In the table, 16 crystals that contain yttrium appear with their bulk modulus, mean nearest-neighbour distance and density of states near the Fermi level. Each value was calculated with PBE in the unnamed plane-wave code.

| crystal | structure | bulk modulus (GPa) | mean nearest-neighbour distance (Å) | DOS within 0.2 eV of the Fermi level (states/eV per atom) |
|---|---|---|---|---|
| YP | rock salt | 85.85 | 2.84 | 0.11 |
| YIn3 | Cu3Au type | 53.64 | 3.29 | 0.45 |
| Y3ScRh4 | Im-3m | 115.08 | 2.93 | 0.47 |
| YCu | CsCl type | 70.33 | 3.02 | 0.59 |
| YTe | rock salt | 62.41 | 3.08 | 0.61 |
| LiY2Si2 | P4/mbm | 68.57 | 2.70 | 0.62 |
| YPb3 | Cu3Au type | 48.91 | 3.46 | 0.62 |
| Y3ScAu4 | Im-3m | 89.16 | 3.08 | 0.64 |
| YVO3 | cubic perovskite | 136.12 | 2.07 | 0.66 |
| YCoO3 | cubic perovskite | 192.04 | 2.02 | 0.80 |
| YScGe | I4/mmm | 71.76 | 2.95 | 1.25 |
| Y3Mg4Sc | Im-3m | 42.77 | 3.25 | 1.29 |
| LiY6Al | P-6m2 | 39.79 | 3.33 | 1.37 |
| LiY6In | P-6m2 | 39.28 | 3.39 | 1.46 |
| Y2Sc6CN | Fm-3m | 74.79 | 2.51 | 1.77 |
| CaLiY6 | P-6m2 | 31.21 | 3.54 | 2.05 |

When the crystals were compared by mean nearest-neighbour distance and by bulk modulus, a larger mean nearest-neighbour distance was mostly matched by a lower bulk modulus. One exception was Y3ScAu4. Its mean nearest-neighbour distance of 3.08 Å was larger than the 2.70 Å of LiY2Si2, but its bulk modulus of 89.16 GPa was higher than the 68.57 GPa of LiY2Si2.